**Distance to the site's neighbours, change in volume per atom, gap between filled and empty levels and substitution energy of germanium-doped crystals that contain silicon**

This table covers 11 germanium-doped crystals that contain silicon. For each crystal it gives the distance to the site's neighbours, change in volume per atom, gap between filled and empty levels and substitution energy. The values come from calculations with PBEsol, run in VASP 6.6.1.

| crystal | crystal structure | defect | mean distance to neighbours (Å) | change in volume (%) | gap between filled and empty levels (eV) | substitution energy (eV) |
|---|---|---|---|---|---|---|
| Si2N2O | Cmc2_1 | Ge-doped, cell of 30 atoms | 1.80 | 1.196 | 4.625 | 2.805 |
| KAlSiO4 | P31c | Ge-doped, cell of 42 atoms | 1.74 | 1.054 | 4.339 | 3.689 |
| ScTaSi2O8 | I-4m2 | Ge-doped, cell of 36 atoms | 1.73 | 1.370 | 3.644 | 3.745 |
| Hf2SiSnO8 | I-4m2 | Ge-doped, cell of 48 atoms | 1.74 | -1.625 | 3.526 | -1.862 |
| Si3SnO8 | C2 | Ge-doped, cell of 24 atoms | 1.74 | -1.300 | 3.446 | 3.685 |
| Zn2SiSnO6 | P2_1/c | Ge-doped, cell of 40 atoms | 1.89 | 1.419 | 1.957 | 2.928 |
| Hg6Si2O7 | C2/m | Ge-doped, cell of 30 atoms | 1.76 | 1.439 | 1.350 | 3.446 |
| Si | diamond | Ge-doped, cell of 32 atoms | 2.39 | 0.342 | 0.458 | 0.032 |
| ZrBeSi | P6_3/mmc | Ge-doped, cell of 24 atoms | 2.17 | 0.460 | 0.000 | 0.231 |
| HfPdSi | Pnma | Ge-doped, cell of 24 atoms | 2.67 | 0.558 | 0.000 | 0.385 |
| ZrTiPt2Si2 | Pmn2_1 | Ge-doped, cell of 24 atoms | 2.64 | 0.653 | 0.000 | 0.626 |

Crystals with a larger gap between filled and empty levels mostly have a smaller distance to the site's neighbours. Ge-doped Si2N2O and Ge-doped Hf2SiSnO8 form an exception. Ge-doped Si2N2O has the larger gap between filled and empty levels of the two, with 4.625 eV against 3.526 eV. Its distance to the site's neighbours, however, is larger, with 1.80 Å against 1.74 Å. Consider the 7 crystals that contain oxygen. Their gap between filled and empty levels has a mean of 3.270 eV. The other crystals have a mean gap between filled and empty levels of 0.115 eV.